Calculations with PBE in GPAW provided the maximum atomic spin moment, distance to the site's neighbours and maximum gap near the Fermi level of 8 point defects in crystals that contain chlorine, which are presented in the following table.

| crystal | crystal structure | defect | max. spin moment of an atom (μB) | mean distance to neighbours (Å) | max. gap near the Fermi level (eV) |
|---|---|---|---|---|---|
| CsRbCl2O6 | R3m | Se-doped, cell of 30 atoms | 0.145 | 1.6854 | 4.16 |
| AlCl3 | – | Si-doped, sheet, cell of 32 atoms | 0.299 | 2.4030 | 2.65 |
| Li4BrCl3 | Cmmm | S-doped, cell of 32 atoms | 0.381 | 2.5677 | 4.58 |
| Mg2ZnCl6 | – | S-doped, sheet, cell of 27 atoms | 0.398 | 2.4238 | 3.54 |
| MgZnCl4 | – | 25% Cu, sheet | 0.524 | 2.4945 | 3.35 |
| FePCl | Pmn2_1 | 25% S | 0.580 | 2.3155 | 0.26 |
| TiCl3 | – | 12.5% Sn, sheet | 0.732 | 2.7522 | 1.23 |
| Li6NiCl8 | Fm-3m | 8.33% Zn | 1.246 | 2.4860 | 0.96 |

The maximum gap near the Fermi level ranges from 0.26 eV for FePCl with 25% S to 4.58 eV for S-doped Li4BrCl3. In the majority of cases, the crystals of larger maximum atomic spin moment are those of smaller maximum gap near the Fermi level. One departure from the trend concerns S-doped Mg2ZnCl6 and Si-doped AlCl3. With 0.398 μB against 0.299 μB, S-doped Mg2ZnCl6 has the larger maximum atomic spin moment, but its maximum gap near the Fermi level (3.54 eV) is larger than that of Si-doped AlCl3 (2.65 eV).